Listed below are 8 crystals that contain selenium. Their effective hole mass, Young's modulus and Poisson's ratio were calculated in VASP with PBE+D3(BJ).

| crystal | structure | hole mass (mₑ) | Young's modulus (GPa) | Poisson's ratio |
|---|---|---|---|---|
| Ga2TeSe | P6_3mc | 0.150 | 42.7 | 0.2539 |
| WSe2 | P6_3/mmc | 0.836 | 107.1 | 0.1906 |
| Cu2WSe2S2 | Cmm2 | 0.742 | 47.8 | 0.2310 |
| MgAl2Se2S2 | R-3m | 0.969 | 52.9 | 0.2720 |
| Ga2SeS | P6_3mc | 0.320 | 50.2 | 0.2403 |
| Sb4Te3Se3 | Pmn2_1 | 0.748 | 31.3 | 0.3360 |
| InSe | P6_3/mmc | 0.118 | 35.3 | 0.2778 |
| Mo2TeSe3 | P-3m1 | 1.009 | 97.0 | 0.2003 |

Mo2TeSe3 tops the table in effective hole mass with 1.009 mₑ, and InSe comes last with 0.118 mₑ. Young's modulus and effective hole mass tend to rise together in this table. Ga2TeSe and Sb4Te3Se3 go against this. Ga2TeSe has the higher Young's modulus (42.7 GPa against 31.3 GPa) but a smaller effective hole mass (0.150 mₑ against 0.748 mₑ).